Films with (100) faces, surface energy and work function from calculation

This table gives surface energy and work function for 12 films with (100) faces, all values calculated with PBEsol in VASP 6.6.1.

```json
[
  {"crystal": "IrRu3(100)", "crystal structure": "Imm2", "film": "4.1 Å", "surface energy (J/m²)": 3.616, "work function (eV)": 4.715},
  {"crystal": "FeNi4(100)", "crystal structure": "C2/m", "film": "7.1 Å", "surface energy (J/m²)": 2.713, "work function (eV)": 4.913},
  {"crystal": "VReSi4(100)", "crystal structure": "C2/m", "film": "15.3 Å", "surface energy (J/m²)": 2.682, "work function (eV)": 4.502},
  {"crystal": "CoNi2(100)", "crystal structure": "C2/m", "film": "6.0 Å", "surface energy (J/m²)": 2.483, "work function (eV)": 5.163},
  {"crystal": "Al3CoNi2(100)", "crystal structure": "Cmmm", "film": "8.1 Å", "surface energy (J/m²)": 1.870, "work function (eV)": 4.857},
  {"crystal": "TiNiSi2(100)", "crystal structure": "Pmn2_1", "film": "3.8 Å", "surface energy (J/m²)": 1.706, "work function (eV)": 4.564},
  {"crystal": "NbAs2(100)", "crystal structure": "C2/m", "film": "12.2 Å", "surface energy (J/m²)": 1.655, "work function (eV)": 4.686},
  {"crystal": "YVAl6(100)", "crystal structure": "I4mm", "film": "10.0 Å", "surface energy (J/m²)": 1.411, "work function (eV)": 4.116},
  {"crystal": "PdPtAs4(100)", "crystal structure": "P-1", "film": "16.7 Å", "surface energy (J/m²)": 1.345, "work function (eV)": 4.801},
  {"crystal": "SrGa2CdPd(100)", "crystal structure": "P4/nmm", "film": "8.8 Å", "surface energy (J/m²)": 0.969, "work function (eV)": 3.568},
  {"crystal": "CaMnBi2(100)", "crystal structure": "P4/nmm", "film": "4.5 Å", "surface energy (J/m²)": 0.563, "work function (eV)": 3.849},
  {"crystal": "BiAs(100)", "crystal structure": "C2/m", "film": "10.8 Å", "surface energy (J/m²)": 0.289, "work function (eV)": 4.303}
]
```

BiAs(100) has the lowest surface energy (0.289 J/m²), and IrRu3(100) the highest (3.616 J/m²). A higher surface energy tends to go with a larger work function.

VReSi4(100) departs from this: its surface energy is higher than that of PdPtAs4(100) (2.682 J/m² against 1.345 J/m²), yet its work function is smaller (4.502 eV against 4.801 eV). The tendency likewise fails for IrRu3(100) and CoNi2(100), since IrRu3(100) combines the higher surface energy, 3.616 J/m² against 2.483 J/m², with a smaller work function, 4.715 eV against 5.163 eV.